For 14 point defects in crystals that contain aluminium we calculated the change in volume per atom and density of states near the Fermi level with PBEsol, using Quantum ESPRESSO, and the results are collected in the following table.

| crystal | crystal structure | defect | change in volume (%) | DOS within 0.4 eV of the Fermi level (states/eV per atom) |
|---|---|---|---|---|
| AlNiCuMo | Pmmm | 25% Ga | −0.131 | 0.958 |
| V2AlC | P6_3/mmc | 12.5% Cl | 2.643 | 0.590 |
| MnAl2Ni3 | P4/mmm | Fe-doped, cell of 24 atoms | −0.161 | 0.586 |
| Al2CoRu | R-3m | Pd-doped, cell of 32 atoms | 1.196 | 0.567 |
| Ti8Al4CN3 | P-3m1 | 25% Ga | −0.407 | 0.431 |
| Al3Ni | P-6m2 | 25% Cu | 0.982 | 0.419 |
| AlNi | CsCl type | Sb-doped, cell of 32 atoms | 2.065 | 0.411 |
| Al4CoNiRu2 | R-3m | Mo-doped, cell of 32 atoms | 0.999 | 0.384 |
| Al3Ru2 | I4/mmm | Zn-doped, cell of 25 atoms | −0.185 | 0.365 |
| HfNbAlC | P-3m1 | Zr-doped, cell of 32 atoms | 0.268 | 0.344 |
| Li2AlAg | F-43m | Pb-doped, cell of 32 atoms | 2.628 | 0.324 |
| AlPd | CsCl type | Y-doped, cell of 32 atoms | 3.066 | 0.314 |
| Al2Au | antifluorite | Zn-doped, cell of 24 atoms | −0.645 | 0.272 |
| TaNbAl6 | P4/mmm | W-doped, cell of 32 atoms | −0.761 | 0.183 |

Sorting by change in volume per atom leaves the density of states near the Fermi level without a clear pattern. Of the crystals in the table, AlNiCuMo with 25% Ga has the highest density of states near the Fermi level, at 0.958 states/eV per atom, and W-doped TaNbAl6 has the lowest density of states near the Fermi level, at 0.183 states/eV per atom.